Calculated mean nearest-neighbour distance and energy above the bulk of sheets that contain zirconium

For 11 sheets that contain zirconium, the mean nearest-neighbour distance and energy above the bulk were calculated with MACE-MPA-0+D3(BJ) using MACE 0.3.16, and the results are collected below.

```
crystal               form  mean nearest-neighbour distance (Å)  energy above the bulk (J/m²)
ZrHf2TiBr4N4  single layer                               2.2831                          0.20
ZrBrN             3 layers                               2.3584                          0.22
CeZrS2O2      single layer                               2.3705                          0.29
ZrTiI2N2      single layer                               2.3438                          0.30
ZrTiN2Cl2     single layer                               2.2161                          0.30
ZrHf2S6           2 layers                               2.5391                          0.39
ZrS2          single layer                               2.5662                          0.42
ZrSe2         single layer                               2.7029                          0.42
ZrHf2Se2S4    single layer                               2.5728                          0.43
ZrHf4Se10     single layer                               2.6792                          0.43
ZrAsBr            2 layers                               2.6956                          0.56
```

In most cases, the larger the mean nearest-neighbour distance, the higher the energy above the bulk. Exceptions exist. One is ZrBrN, whose mean nearest-neighbour distance of 2.3584 Å is larger than the 2.2161 Å of ZrTiN2Cl2, while its energy above the bulk of 0.22 J/m² is lower than the 0.30 J/m² of ZrTiN2Cl2. ZrSe2 and ZrHf2Se2S4 likewise deviate from the trend. With 2.7029 Å, the mean nearest-neighbour distance of ZrSe2 is larger than the 2.5728 Å of ZrHf2Se2S4, but the energy above the bulk of ZrSe2 is lower: 0.42 J/m² against 0.43 J/m². Values of mean nearest-neighbour distance range from 2.2161 Å for ZrTiN2Cl2 to 2.7029 Å for ZrSe2.